### Calculated density, volume per atom and density of states near the Fermi level of crystals of space group Pnma

I calculated the density, volume per atom and density of states near the Fermi level of 13 crystals of space group Pnma with r2SCAN, using VASP, and collected the results in the table below. The mean atomic mass is not a result of the calculations. It follows directly from each formula.

```
crystal	density (g/cm³)	volume per atom (Å³)	DOS within 0.2 eV of the Fermi level (states/eV per atom)	mean atomic mass (u)
NiB	7.28	7.92	0.37	35
TiB	4.58	10.63	0.46	29
CoSi	6.37	11.34	0.49	44
IrC	14.76	11.49	0.26	102
CrP	5.75	11.98	0.74	41
MoP	7.25	14.54	0.46	63
AlIr	12.51	14.54	0.43	110
WP	12.25	14.56	0.37	107
GaRu	9.65	14.70	0.95	85
YNi	6.10	20.09	0.67	74
YPt	10.69	22.06	0.57	142
ZrTe	7.33	24.78	0.39	109
SrSi	3.48	27.58	0.24	58
```

In this table I see no clear relation between the density of states near the Fermi level and the density. Replacing one element by the next one down its group lowers the density of states near the Fermi level each time: CrP 0.74 states/eV per atom, MoP 0.46 states/eV per atom, WP 0.37 states/eV per atom. The density of states near the Fermi level is highest for GaRu, at 0.95 states/eV per atom, and lowest for SrSi, at 0.24 states/eV per atom.